## Table of band gap on the k-point mesh and maximum atomic spin moment for crystals that contain iron

The following table holds results for 9 crystals that contain iron, namely their band gap on the k-point mesh and maximum atomic spin moment. These were computed with PBE+U in VASP 6.6.1. A gap below 0.1 eV counts as zero.

\begin{tabular}{lrrr}
\hline
crystal & structure & gap on the k-point mesh (eV) & max. spin moment of an atom (μB) \\
\hline
CaFeReO6 & Pc & 1.25 & 4.3 \\
TiFe5O8 & R-3m & 1.23 & 4.2 \\
V7FeAg4O16 & Pm & 0.66 & 4.3 \\
Fe2PbO3 & P2\_1/m & 2.49 & 3.7 \\
Na2FeSe2O8 & C2/c & 2.21 & 3.8 \\
LuMn3Fe4O12 & Immm & 1.24 & 4.3 \\
EuAl6Fe6 & Immm & 0.00 & 6.7 \\
CrFeF5 & P-1 & 2.74 & 3.8 \\
Ca4Fe7Ni2O17 & P1 & 0.00 & 4.2 \\
\hline
\end{tabular}

In this table, a larger band gap on the k-point mesh mostly goes along with a smaller maximum atomic spin moment. One exception is CaFeReO6 compared with Ca4Fe7Ni2O17: its band gap on the k-point mesh is larger, 1.25 eV against 0.00 eV, but its maximum atomic spin moment of 4.3 μB is larger than the 4.2 μB of Ca4Fe7Ni2O17.